## The density and volume per atom of some crystals of space group Cmmm

For 15 crystals of space group Cmmm, we worked out the density and volume per atom. The method was PBE, and the program was the unnamed code. The table shows the values. The mean atomic mass is fixed by the formula. The calculations do not change it.

| crystal | density (g/cm³) | volume per atom (Å³) | mean atomic mass (u) |
|---|---|---|---|
| Hg3IrN2 | 10.2 | 22.3 | 137.0 |
| SnPb3Se4 | 7.4 | 29.5 | 132.0 |
| ScSbTe3 | 4.5 | 40.4 | 109.9 |
| Pd | 10.6 | 16.6 | 106.4 |
| IrRuSi3 | 7.2 | 17.5 | 75.5 |
| ScAs6 | 5.6 | 21.1 | 70.6 |
| ZnCu | 8.2 | 13.0 | 64.5 |
| LiTaO2 | 4.3 | 21.5 | 55.0 |
| ZnBe2Se3 | 4.6 | 19.4 | 53.4 |
| ScNb2O3 | 5.4 | 14.3 | 46.5 |
| Be2SbCl | 3.6 | 20.3 | 43.8 |
| TiAl2 | 3.5 | 16.1 | 33.9 |
| B2Se | 4.8 | 11.5 | 33.5 |
| Al5Ni | 3.6 | 15.0 | 32.3 |
| Al4Cl | 2.1 | 22.6 | 28.7 |

Pd has the highest density in the table, at 10.6 g/cm³. Al4Cl has the lowest density, at 2.1 g/cm³. Crystals with a higher mean atomic mass mostly have a higher density as well. This is a trend, not a strict rule. Compare ScSbTe3 with ZnCu. The mean atomic mass is higher for ScSbTe3 (109.9 u) than for ZnCu (64.5 u). But the density of ScSbTe3 (4.5 g/cm³) is lower than that of ZnCu (8.2 g/cm³). The atoms of ScSbTe3 are heavier than those of ZnCu. Still, ScSbTe3 has the lower density. This is because each atom takes more space, 40.4 Å³ against 13.0 Å³. We split the table into two groups. The 3 crystals that contain aluminium have a mean density of 3.1 g/cm³. The others average 6.4 g/cm³.